Crystals of two elements and their shear modulus and effective electron mass

This update covers 13 crystals of two elements, with the shear modulus and effective electron mass of each calculated with r2SCAN in VASP.

| crystal | shear modulus (GPa) | electron mass (mₑ) |
|---|---|---|
| SiO2 (Pbcn) | 238.03 | 0.4 |
| FeSe2 (Pnnm) | 101.88 | 1.5 |
| Si3Ge (P3m1) | 66.09 | 0.3 |
| TiO2 (I4_1/amd) | 63.08 | 0.6 |
| SiGe (P-3m1) | 62.85 | 0.2 |
| Si5Sn3 (P-43m) | 46.97 | 0.2 |
| CaF2 (fluorite) | 44.91 | 0.6 |
| NiF2 (P4_2/mnm) | 42.80 | 2.2 |
| SiO2 (P4_12_12) | 42.23 | 0.5 |
| BaS (rock salt) | 26.33 | 0.4 |
| Sr3As2 (Fdd2) | 13.70 | 0.2 |
| GeSe2 (I-42d) | 12.63 | 0.7 |
| K2S (antifluorite) | 9.75 | 0.4 |

Compare NiF2 and SiO2 (P4_12_12). Their shear modulus values, 42.80 GPa and 42.23 GPa, are nearly equal, whereas their effective electron mass values, 2.2 mₑ and 0.5 mₑ, are clearly apart. The shear modulus and the effective electron mass don't seem to be connected in any clear way here. For the 5 crystals that contain silicon, the effective electron mass comes to 0.3 mₑ on average, against 0.8 mₑ for the remaining ones.